**Films that contain tin, calculated ionisation energy, electron affinity and surface energy**

The following table contains calculated ionisation energy, electron affinity and surface energy for 12 films that contain tin. The calculations used PBEsol as implemented in GPAW 26.7.0.

```
crystal           crystal structure    film  ionisation energy (eV)  electron affinity (eV)  surface energy (J/m²)
VSnO4(100)                     Cmmm   6.5 Å                   6.552                    6.17                  0.782
GeSnPb3C3(11-20)               P3m1   7.9 Å                   4.781                    4.41                  0.841
SiSnC(11-20)                   P3m1   3.6 Å                   5.151                    4.06                  1.215
SnO2(110)                  I4_1/amd   7.1 Å                   6.793                    5.20                  1.429
SnPbOF2(100)                   Pmmn  11.9 Å                   5.884                    3.45                  0.277
Sn3Te2S(10-10)                P-3m1  15.0 Å                   4.279                    4.20                  0.381
Ge2SnS3(11-20)                 P3m1   7.7 Å                   4.743                    3.91                  0.253
Sn2Sb2Te5(010)                   Cm  12.4 Å                   4.504                    4.09                  0.238
GeSn2Te2S(11-20)               P3m1   8.4 Å                   4.644                    4.05                  0.286
Ge2Sn3C(11-20)                 P3m1   4.1 Å                   4.553                    4.14                  0.510
SnPb2TeSe2(010)                Imm2   6.2 Å                   4.198                    3.35                  0.159
Ge2SnO6(001)                   C2/c  10.6 Å                   7.249                    6.04                  1.359
```

A higher surface energy tends to accompany a larger electron affinity, though not in every case. SiSnC(11-20) departs from this tendency: its surface energy is higher than that of Sn3Te2S(10-10) (1.215 J/m² against 0.381 J/m²), yet its electron affinity is smaller (4.06 eV against 4.20 eV).